**Computed values of density and volume per atom for crystals of space group Cm**

Calculations with PBEsol+D3 in GPAW 26.7.0 were carried out for 11 crystals of space group Cm, and the resulting density and volume per atom are tabulated below.

| crystal | density (g/cm³) | volume per atom (Å³) |
|---|---|---|
| AlGa3As2P2 | 4.34 | 21.42 |
| AlGa2N3 | 5.12 | 11.27 |
| ZnHgSe2 | 7.14 | 24.64 |
| AlGa2P3 | 3.54 | 20.30 |
| Ga3AsP2 | 4.55 | 21.05 |
| GaBP2 | 3.85 | 15.36 |
| Ga2AsP | 4.75 | 21.44 |
| Zn3Al3SbAs2Se3 | 4.72 | 23.03 |
| Al3Ga3As2P4 | 3.71 | 21.03 |
| Al3AsP2 | 2.87 | 21.02 |
| Be2Br3Cl | 3.35 | 24.20 |

The highest density in the table is found for ZnHgSe2, at 7.14 g/cm³, and the lowest density for Al3AsP2, at 2.87 g/cm³. For the crystals listed here, the volume per atom cannot be predicted from the density in any clear way. It is recalled that the density of a crystal is its mean atomic mass divided by its volume per atom. For masses in u and volumes in Å³, the result is multiplied by 1.6605 to give g/cm³. For the 7 crystals that contain phosphorus, the density averages 3.94 g/cm³. The remaining crystals average 5.08 g/cm³.